## Crystals that contain silver, calculated mean nearest-neighbour distance and density

The table below lists mean nearest-neighbour distance and density for 9 crystals that contain silver, calculated with SevenNet-0 in SevenNet. Mean atomic mass comes directly from the chemical formula, not from the calculations.

| crystal | structure | mean nearest-neighbour distance (Å) | mean atomic mass (u) | density (g/cm³) |
|---|---|---|---|---|
| CsKGaAgF6 | F-43m | 2.231 | 46.4 | 4.469 |
| CdAg2GeSe2S2 | Fmm2 | 2.426 | 77.9 | 5.059 |
| ScAgSO | I-4m2 | 2.355 | 50.2 | 5.192 |
| LaScAg2O4 | P2/m | 2.129 | 58.0 | 5.687 |
| YAgSeO | I4_1md | 2.393 | 72.9 | 6.214 |
| LiAgPdO2 | Imm2 | 2.083 | 50.6 | 6.591 |
| Ag2Te | I4/mmm | 2.938 | 114.4 | 7.373 |
| In4Co3Ni3AgPd | Pm | 2.516 | 85.5 | 8.435 |
| Ag6AuPd | P4/mmm | 2.913 | 118.8 | 11.138 |

The table shows a tendency for mean atomic mass to be higher where mean nearest-neighbour distance is larger. CsKGaAgF6 and LiAgPdO2 do not fit this pattern. Mean nearest-neighbour distance is larger for CsKGaAgF6 (2.231 Å against 2.083 Å), while its mean atomic mass is lower (46.4 u against 50.6 u). At the top of the mean nearest-neighbour distance range is Ag2Te with 2.938 Å. At the bottom is LiAgPdO2 with 2.083 Å.